Overview of surface energy, work function and mean nearest-neighbour distance in films with (0001) faces

The table below lists the surface energy, work function and mean nearest-neighbour distance of 9 films with (0001) faces, all calculated with PBE in GPAW.

```json
[
  {"crystal": "FeCo2(0001)", "crystal structure": "P-3m1", "film": "12.3 Å", "surface energy (J/m²)": 2.24, "work function (eV)": 5.00, "mean nearest-neighbour distance (Å)": 2.499},
  {"crystal": "WSi2(0001)", "crystal structure": "P6_422", "film": "8.9 Å", "surface energy (J/m²)": 1.92, "work function (eV)": 4.33, "mean nearest-neighbour distance (Å)": 2.499},
  {"crystal": "Cu(0001)", "crystal structure": "P6_3/mmc", "film": "14.7 Å", "surface energy (J/m²)": 1.28, "work function (eV)": 4.77, "mean nearest-neighbour distance (Å)": 2.563},
  {"crystal": "Ru(0001)", "crystal structure": "hcp", "film": "17.0 Å", "surface energy (J/m²)": 2.60, "work function (eV)": 4.97, "mean nearest-neighbour distance (Å)": 2.626},
  {"crystal": "Rh(0001)", "crystal structure": "hcp", "film": "8.8 Å", "surface energy (J/m²)": 1.96, "work function (eV)": 5.22, "mean nearest-neighbour distance (Å)": 2.682},
  {"crystal": "LiZn3(0001)", "crystal structure": "P6_3/mmc", "film": "6.6 Å", "surface energy (J/m²)": 0.78, "work function (eV)": 4.17, "mean nearest-neighbour distance (Å)": 2.737},
  {"crystal": "Pd(0001)", "crystal structure": "hcp", "film": "9.1 Å", "surface energy (J/m²)": 1.23, "work function (eV)": 5.27, "mean nearest-neighbour distance (Å)": 2.765},
  {"crystal": "Mg3Au(0001)", "crystal structure": "P6_3/mmc", "film": "17.1 Å", "surface energy (J/m²)": 0.87, "work function (eV)": 3.29, "mean nearest-neighbour distance (Å)": 2.768},
  {"crystal": "Li(0001)", "crystal structure": "hcp", "film": "7.6 Å", "surface energy (J/m²)": 0.52, "work function (eV)": 3.41, "mean nearest-neighbour distance (Å)": 2.986}
]
```

On the whole, crystals with a larger mean nearest-neighbour distance have a lower surface energy, though the trend is not strict. This does not hold for Ru(0001) and WSi2(0001). The mean nearest-neighbour distance of Ru(0001) is larger (2.626 Å against 2.499 Å), but its surface energy of 2.60 J/m² is higher than the 1.92 J/m² of WSi2(0001). The same happens with Rh(0001) and Cu(0001): Rh(0001) has the larger mean nearest-neighbour distance (2.682 Å vs 2.563 Å), while its surface energy (1.96 J/m²) is higher than that of Cu(0001) (1.28 J/m²). The surface energy ranges from 0.52 J/m² for Li(0001) up to 2.60 J/m² for Ru(0001).